For 12 crystals of space group P-31m, we calculated the density and lattice parameter a with PET-MAD-S 1.6+D3(BJ), using UPET 0.3.1, and the results are collected in the table below.

\begin{tabular}{lrr}
\hline
crystal & density (g/cm³) & a (Å) \\
\hline
BiI3 & 5.786 & 7.52 \\
Pt2SnS6 & 6.351 & 6.22 \\
Li2ZrF6 & 3.745 & 4.91 \\
GeBiTe3 & 6.632 & 7.27 \\
SrRu2O6 & 5.301 & 5.26 \\
MgSn2Br6 & 4.408 & 7.13 \\
CdAs2O6 & 6.034 & 4.83 \\
ZrHf2Se6 & 6.751 & 6.50 \\
Zr2PtS6 & 4.806 & 6.24 \\
SrBi2O6 & 7.021 & 5.55 \\
MgPb2Br6 & 5.292 & 7.25 \\
CaLiAlF6 & 2.975 & 5.04 \\
\hline
\end{tabular}

Across these crystals, knowing the density says little about the lattice parameter a. The highest density in the table belongs to SrBi2O6 (7.021 g/cm³), and the lowest belongs to CaLiAlF6 (2.975 g/cm³). With an almost equal density, 5.301 g/cm³ for SrRu2O6 and 5.292 g/cm³ for MgPb2Br6, the two crystals still differ clearly in their lattice parameter a: 5.26 Å against 7.25 Å. The mean density is 6.480 g/cm³ among the 3 crystals that contain bismuth and 5.074 g/cm³ among the rest.